# Values of minimum direct gaps for crystals of space group P4/mmm

Calculations with HSE06@PBE in GPAW 26.7.0 gave minimum direct gaps for 8 crystals of space group P4/mmm. The table collects the results. The structures used here come from an earlier relaxation with PBE. The mean atomic mass is not a calculated result. It follows from the formula.

```
crystal,mean atomic mass (u),minimum direct gap (eV)
Rb6IClO2,70.7,1.889
CsLiPb2Cl6,76.7,2.955
HfGe2SnO6,53.8,3.020
BaSn2PbO6,67.8,3.073
CsNaTa2O6,61.4,4.003
RbNaTa2O6,56.6,4.082
KNaTa2O6,52.0,4.126
LiYHf2O6,54.9,4.809
```

- The minimum direct gap is largest for LiYHf2O6 (4.809 eV). It is smallest for Rb6IClO2 (1.889 eV).
- Where the mean atomic mass is higher, the minimum direct gap is usually smaller.
- One exception is CsNaTa2O6. Its mean atomic mass of 61.4 u exceeds the 53.8 u of HfGe2SnO6. Its minimum direct gap, 4.003 eV, is nevertheless larger than the 3.020 eV of HfGe2SnO6.
- The series KNaTa2O6 4.126 eV, RbNaTa2O6 4.082 eV, CsNaTa2O6 4.003 eV differs in one element only, taken from one group. Each step down lowers the minimum direct gap.
- Averaged over the 3 crystals that contain tantalum, the minimum direct gap is 4.070 eV. Averaged over the others, it is 3.149 eV.